**Calculated gap between filled and empty levels, change in volume per atom, distance to the site's neighbours and maximum atomic spin moment of point defects in crystals that contain oxygen**

For 15 point defects in crystals that contain oxygen, gap between filled and empty levels, change in volume per atom, distance to the site's neighbours and maximum atomic spin moment were calculated with HISS in the unnamed code and are tabulated below.

```
crystal,crystal structure,defect,gap between filled and empty levels (eV),change in volume (%),mean distance to neighbours (Å),max. spin moment of an atom (μB)
Ba2LaRuO6,P-1,"N-doped, cell of 40 atoms",2.70,0.53,1.62,1.969
HfO2,P4_2/nmc,6.25% Co,3.37,0.80,1.79,3.343
HfSiO4,I4_1/amd,"W-doped, cell of 48 atoms",3.05,2.33,1.86,0.893
NbGaO4,P2/c,"Mo-doped, cell of 48 atoms",2.93,-0.13,1.96,0.581
Y2Si2O7,P2_1/m,"Bi-doped, cell of 44 atoms",2.42,1.97,2.05,0.241
Mg2SiO4,P-3m1,"Bi-doped, cell of 42 atoms",2.12,3.74,2.07,0.304
MgWO4,P2/c,25% Cu,4.25,0.04,2.09,0.842
YCuO2,R-3m,"Ti-doped, cell of 28 atoms",3.65,-3.27,2.11,0.811
La2MgGeO6,R-3,"Bi-doped, cell of 70 atoms",1.78,2.98,2.12,0.216
CaTiGeO5,C2/c,"Cl-doped, cell of 32 atoms",2.95,3.85,2.16,0.762
Sr3V2O8,R-3m,"P-doped, cell of 52 atoms",2.25,4.11,2.22,0.435
In2Si2O7,C2/m,"Hg-doped, cell of 33 atoms",1.91,1.01,2.27,0.313
Ta2O5,Pmmn,2.5% As,2.21,1.97,2.38,0.467
SrZrO3,Pnma,8.33% P,1.96,7.87,2.54,0.546
BaO,NiAs type,"Rb-doped, cell of 36 atoms",0.00,0.30,2.90,0.082
```

A larger maximum atomic spin moment mostly goes with a larger gap between filled and empty levels. An exception: SrZrO3 with 8.33% P has the larger maximum atomic spin moment (0.546 μB against 0.241 μB for Bi-doped Y2Si2O7) but a smaller gap between filled and empty levels (1.96 eV against 2.42 eV).